## Calculated elastic constant C44 and mean nearest-neighbour distance for a set of crystals that contain tin

The following table presents the elastic constant C44 and mean nearest-neighbour distance of 12 crystals that contain tin, as calculated with PET-OMat-S using UPET.

```
crystal                    C44 (GPa)  mean nearest-neighbour distance (Å)
GeSnC6 (P-42m)                 152.0                                1.774
Ge5SnN8 (R-3m)                 131.9                                1.964
Si3Sn2C (P3m1)                  36.2                                2.228
BaSnO3 (cubic perovskite)       88.3                                2.268
CoNiSiSn (P4mm)                 66.6                                2.377
Li2Cu2SnS4 (I-42m)              19.9                                2.424
Co7Sn4 (P-6m2)                  28.7                                2.495
ZnSnAs2 (I-42d)                 37.0                                2.540
FeCu5Sn6 (R-3)                  41.6                                2.582
HfNiSn (half-Heusler)           70.9                                2.643
InPdSn (P3m1)                   17.3                                2.770
CdSnSb2 (P3m1)                  11.3                                2.845
```

The highest elastic constant C44 in the table belongs to GeSnC6, with 152.0 GPa. The lowest elastic constant C44 is that of CdSnSb2, with 11.3 GPa. As a rule, though with some deviations, the crystals whose elastic constant C44 is higher are those whose mean nearest-neighbour distance is smaller. HfNiSn and Si3Sn2C do not follow the tendency. The elastic constant C44 is 70.9 GPa for HfNiSn and 36.2 GPa for Si3Sn2C, so higher for HfNiSn, while the mean nearest-neighbour distance of HfNiSn (2.643 Å) is larger than that of Si3Sn2C (2.228 Å).